The table below lists the density, band gap and mean nearest-neighbour distance of 11 crystals of space group P2_1/c that contain phosphorus, all of which I calculated with PBEsol in the unnamed plane-wave code.

| crystal | density (g/cm³) | band gap (eV) | mean nearest-neighbour distance (Å) |
|---|---|---|---|
| VP2O7 | 2.9 | 0.000 | 1.563 |
| ZnP4 | 3.5 | 0.000 | 2.236 |
| CdP4 | 3.9 | 0.156 | 2.270 |
| RuPSe | 7.3 | 0.313 | 2.379 |
| HgP4 | 5.2 | 0.433 | 2.246 |
| RhP2 | 6.2 | 0.469 | 2.250 |
| AgP2 | 5.1 | 0.556 | 2.282 |
| RuOsP4 | 8.0 | 0.664 | 2.273 |
| CuP2 | 4.5 | 0.742 | 2.209 |
| MgInPO5 | 4.0 | 2.903 | 1.705 |
| MgAlPO5 | 2.7 | 5.085 | 1.651 |

I found the largest mean nearest-neighbour distance for RuPSe, at 2.379 Å, while the smallest belongs to VP2O7, at 1.563 Å. In general I found that a larger mean nearest-neighbour distance goes together with a higher density, but not in every case. I noticed at least one case that does not fit. With 2.236 Å, the mean nearest-neighbour distance of ZnP4 is larger than the 1.705 Å of MgInPO5, but the density of ZnP4 is lower, at 3.5 g/cm³ against 4.0 g/cm³.